### Calculated net spin moment per atom and density of crystals that contain oxygen

For 7 crystals that contain oxygen, the following table gives the net spin moment per atom and density. All values were calculated with PBEsol, using VASP.

```
crystal,structure,net moment per atom (μB),density (g/cm³)
Li8VO6,R-3,0.067,2.783
La2AlRuO6,R-3,0.100,7.264
CoCuPd2O4,P2/m,0.132,7.883
ScNb2VO8,C222,0.142,4.553
CdNi2O4,I4_1/amd,0.282,6.470
FeNiC2O6,R-3,0.600,4.297
EuVSO2,P4/mmm,1.447,6.429
```

No crystal in the table exceeds EuVSO2 in net spin moment per atom, which reaches 1.447 μB there, and none falls below Li8VO6, at 0.067 μB. Ordering the crystals by net spin moment per atom does not bring any evident order to their density.